Below are 8 crystals of three elements with their Debye temperature and heat capacity at 300 K, each calculated with r2SCAN using VASP.

| crystal | structure | elastic Debye temperature (K) | isobaric heat capacity at 300 K (J/(K·mol of atoms)) |
|---|---|---|---|
| TiAl3N4 | Pm-3m | 1114.0 | 17.10 |
| ScAlO3 | R3c | 806.5 | 17.52 |
| TiAlN2 | P4/mmm | 1021.2 | 17.93 |
| Mo3PC2 | R32 | 694.0 | 19.50 |
| Ti3GaN4 | Pm-3m | 779.9 | 19.68 |
| Co3NiSi4 | R3 | 634.0 | 21.82 |
| CaPbF4 | P4/mmm | 318.8 | 23.52 |
| InNiBi | half-Heusler | 206.1 | 25.42 |

The heat capacity at 300 K tends to be lower where the Debye temperature is higher. Compare TiAlN2 and ScAlO3: the Debye temperature is 1021.2 K against 806.5 K, the heat capacity at 300 K 17.93 J/(K·mol of atoms) against 17.52 J/(K·mol of atoms), so TiAlN2 combines a higher Debye temperature with a heat capacity at 300 K that is higher. The 3 crystals that contain aluminium have a mean Debye temperature of 980.6 K, the others one of 526.6 K. The Debye temperature ranges from 206.1 K for InNiBi to 1114.0 K for TiAl3N4.